## Computed formation energy and mean nearest-neighbour distance of crystals of space group P6_3mc that contain phosphorus

This table lists the formation energy and mean nearest-neighbour distance of 9 crystals of space group P6_3mc that contain phosphorus. All values were calculated with PBE+D3(BJ) in VASP 6.6.1.

```
crystal,formation energy (eV/atom),mean nearest-neighbour distance (Å)
MoPI,-0.14,2.5479
AlGaBP3,0.09,2.2008
NaSnP,-0.34,2.7066
NaMgP,-0.45,2.6174
NbPC2,0.34,1.8538
VPC2,0.29,1.8281
NaCdP,-0.24,2.6333
TaPC2,0.33,1.8592
WPI,0.01,2.5543
```

The formation energy spans a range from -0.45 eV/atom for NaMgP to 0.34 eV/atom for NbPC2. In most cases a larger mean nearest-neighbour distance goes with a lower formation energy.

Take NaSnP and NaMgP. The mean nearest-neighbour distance of NaSnP is larger, 2.7066 Å against 2.6174 Å. But its formation energy is higher, -0.34 eV/atom against -0.45 eV/atom. In the series VPC2 0.29 eV/atom, NbPC2 0.34 eV/atom, TaPC2 0.33 eV/atom, one element moves down its group. The formation energy goes up at some steps and down at others.